**Elastic constant C11, mean nearest-neighbour distance, elastic constant C13 and Young's modulus of crystals that contain selenium**

Below are calculated values of elastic constant C11, mean nearest-neighbour distance, elastic constant C13 and Young's modulus for 9 crystals that contain selenium. The calculations used PET-OMat-S in UPET 0.3.1.

```json
[
  {"crystal": "In2SeN", "structure": "R-3m", "C11 (GPa)": 134.51, "mean nearest-neighbour distance (Å)": 2.57, "C13 (GPa)": 55, "Young's modulus (GPa)": 98.7},
  {"crystal": "Ag3Se2", "structure": "P-42_1m", "C11 (GPa)": 67.87, "mean nearest-neighbour distance (Å)": 2.66, "C13 (GPa)": 48, "Young's modulus (GPa)": 29.4},
  {"crystal": "Ca2GaAgSe4", "structure": "I-42m", "C11 (GPa)": 44.86, "mean nearest-neighbour distance (Å)": 2.59, "C13 (GPa)": 34, "Young's modulus (GPa)": 19.2},
  {"crystal": "Cd2SeS", "structure": "P3m1", "C11 (GPa)": 70.82, "mean nearest-neighbour distance (Å)": 2.60, "C13 (GPa)": 34, "Young's modulus (GPa)": 43.5},
  {"crystal": "Hg5TeSe4", "structure": "I-4m2", "C11 (GPa)": 64.02, "mean nearest-neighbour distance (Å)": 2.74, "C13 (GPa)": 33, "Young's modulus (GPa)": 38.5},
  {"crystal": "Hg8Se3S5", "structure": "P3m1", "C11 (GPa)": 66.98, "mean nearest-neighbour distance (Å)": 2.62, "C13 (GPa)": 30, "Young's modulus (GPa)": 42.1},
  {"crystal": "PtGeTeSe", "structure": "P4/mmm", "C11 (GPa)": 137.91, "mean nearest-neighbour distance (Å)": 2.78, "C13 (GPa)": 23, "Young's modulus (GPa)": 85.9},
  {"crystal": "SnPbSe2", "structure": "P4/mmm", "C11 (GPa)": 75.45, "mean nearest-neighbour distance (Å)": 3.07, "C13 (GPa)": 13, "Young's modulus (GPa)": 58.3},
  {"crystal": "Rb3SbSe4", "structure": "I-42m", "C11 (GPa)": 16.02, "mean nearest-neighbour distance (Å)": 2.86, "C13 (GPa)": 11, "Young's modulus (GPa)": 5.7}
]
```

Sorting by mean nearest-neighbour distance roughly sorts by elastic constant C13 in the opposite direction. The match is not exact. Ag3Se2 has a larger mean nearest-neighbour distance than Ca2GaAgSe4, at 2.66 Å against 2.59 Å. Yet its elastic constant C13 is higher, at 48 GPa against 34 GPa. The largest mean nearest-neighbour distance here is 3.07 Å, for SnPbSe2. The smallest is 2.57 Å, for In2SeN.